The following data cover 8 crystals of space group Pmn2_1 that contain sulfur. Their mean nearest-neighbour distance, band gap and lattice parameter b were calculated with LDA, using VASP. As is usual for LDA, the band gaps given here are likely to be smaller than those measured.

| crystal | mean nearest-neighbour distance (Å) | band gap (eV) | b (Å) |
|---|---|---|---|
| IrPS | 2.234 | 1.1 | 4.524 |
| IrAsS | 2.348 | 0.9 | 4.649 |
| IrSbS | 2.440 | 0.5 | 4.890 |
| NbIrS | 2.402 | 0.4 | 5.150 |
| CrCS | 1.790 | 0.0 | 5.176 |
| IrBiS | 2.464 | 0.0 | 5.011 |
| TaSO | 2.103 | 0.0 | 5.614 |
| IrWS | 2.332 | 0.0 | 5.583 |

The lattice parameters b and band gaps broadly run in opposite directions: crystals with a larger lattice parameter b mostly show a smaller band gap. NbIrS is an exception: its lattice parameter b is larger than that of IrBiS (5.150 Å against 5.011 Å), yet its band gap is larger (0.4 eV against 0.0 eV).

The lattice parameter b ranges from 4.524 Å for IrPS to 5.614 Å for TaSO. Replacing one element by the next in its group raises the lattice parameter b each time: IrPS 4.524 Å, IrAsS 4.649 Å, IrSbS 4.890 Å, IrBiS 5.011 Å.